For 10 crystals that contain oxygen, the refractive indices at 589 nm listed here come from calculations with HSE06+BSE, carried out in VASP. All values refer to crystal structures that were relaxed beforehand with r2SCAN. The mean atomic mass shown alongside follows from the formula alone and is not a calculated result.

| crystal | mean atomic mass (u) | refractive index at 589 nm |
|---|---|---|
| CuCNO (P6_3mc) | 26 | 2.09 |
| Sr2SiGeO6 (P4/mmm) | 37 | 2.04 |
| Ta2ZnO6 (P4_2/mnm) | 58 | 2.39 |
| Zr3HfO8 (I-42m) | 48 | 2.30 |
| TaInSn2O6 (Fm-3m) | 63 | 2.87 |
| SrSiO3 (cubic perovskite) | 33 | 1.98 |
| ZnSiO3 (R3c) | 28 | 1.91 |
| Li2TaBiO6 (R3) | 50 | 2.55 |
| ZnGeO3 (R3c) | 37 | 2.06 |
| ScAgO2 (R-3m) | 46 | 2.45 |

Broadly speaking, a higher refractive index at 589 nm goes hand in hand with a higher mean atomic mass in this table. The comparison between CuCNO and Sr2SiGeO6 breaks the pattern. The refractive index at 589 nm is 2.09 for CuCNO and 2.04 for Sr2SiGeO6, but the mean atomic mass of CuCNO, 26 u, is lower than the 37 u found for Sr2SiGeO6. At one end of the range stands TaInSn2O6, whose refractive index at 589 nm of 2.87 is the highest here. At the other end is ZnSiO3, with 1.91. Calculations like these do not establish that every crystal listed can be made, and some exist only as theoretical proposals.